This table holds effective electron mass, entropy at 298 K, transverse speed of sound and Grüneisen parameter for 8 crystals of three elements. The calculations used PBEsol as implemented in VASP.

| crystal | structure | electron mass (mₑ) | entropy at 298 K (J/(K·mol of atoms)) | transverse speed of sound (km/s) | Grüneisen parameter at 300 K |
|---|---|---|---|---|---|
| Si2N2O | Cmc2_1 | 0.46 | 10.79 | 5.8 | 0.278 |
| AlCuSe2 | I-42d | 0.11 | 33.55 | 2.5 | 0.793 |
| CsCaH3 | cubic perovskite | 0.43 | 21.51 | 2.6 | 0.881 |
| Zn3Te2S | I-4m2 | 0.10 | 37.56 | 2.2 | 0.888 |
| BaMg2As2 | P-3m1 | 0.36 | 34.40 | 2.9 | 1.268 |
| KLuS2 | R-3m | 0.50 | 33.09 | 2.6 | 1.336 |
| NaRhO2 | R-3m | 0.84 | 17.75 | 3.4 | 1.373 |
| HfPdSi | half-Heusler | 0.65 | 30.21 | 2.6 | 1.538 |

- Si2N2O has the highest transverse speed of sound, at 5.8 km/s. Zn3Te2S has the lowest transverse speed of sound, at 2.2 km/s.
- Where the transverse speed of sound is higher, the entropy at 298 K is usually lower.
- Compare BaMg2As2 and CsCaH3. BaMg2As2 has a higher transverse speed of sound (2.9 km/s, against 2.6 km/s for CsCaH3), but a higher entropy at 298 K (34.40 J/(K·mol of atoms), against 21.51 J/(K·mol of atoms)).